The entries in the table are the band gap and volume per atom of 15 crystals that contain germanium, computed with r2SCAN+rVV10 in VASP. The column with the mean atomic mass is taken from the formula of each crystal rather than computed.

```
crystal      structure  band gap (eV)  volume per atom (Å³)  mean atomic mass (u)
Si3GeC2           P3m1            0.0                13.653                 30.15
Si7Ge             P3m1            0.5                20.323                 33.65
Ge3N4            I-43d            2.3                11.422                 39.13
GeC          rock salt            0.0                10.205                 42.32
GeSnO2          Pmn2_1            1.5                17.526                 55.83
HfGeN2          P4/mmm            0.0                11.660                 69.78
Ti4Ni3PtGe4      P-43m            0.4                15.442                 71.10
Si2GeSn2          Imm2            0.0                25.960                 73.24
GePbC2             R3m            0.0                15.277                 75.96
RhGe              Pnma            0.0                15.016                 87.77
Ge4Te3Se            Pm            0.3                26.383                 94.04
GePb2C2            R3m            0.0                18.788                102.21
GeSb2Te2Se2        R3m            0.6                28.508                104.18
ScGeBi3Se7        P3m1            0.9                26.933                108.11
CdGe2I6          P-3m1            2.2                35.947                113.23
```

- Crystals with a larger volume per atom tend to have a higher mean atomic mass as well, although the trend is not without exceptions.
- The trend does not hold for Si7Ge and RhGe. With 20.323 Å³, Si7Ge has the larger volume per atom (against 15.016 Å³ for RhGe), but its mean atomic mass is lower: 33.65 u against 87.77 u.
- Of the crystals listed, CdGe2I6 has the largest volume per atom, 35.947 Å³, and GeC the smallest, 10.205 Å³.
- The 3 crystals that contain selenium have a mean volume per atom of 27.275 Å³, compared with 17.602 Å³ for the rest.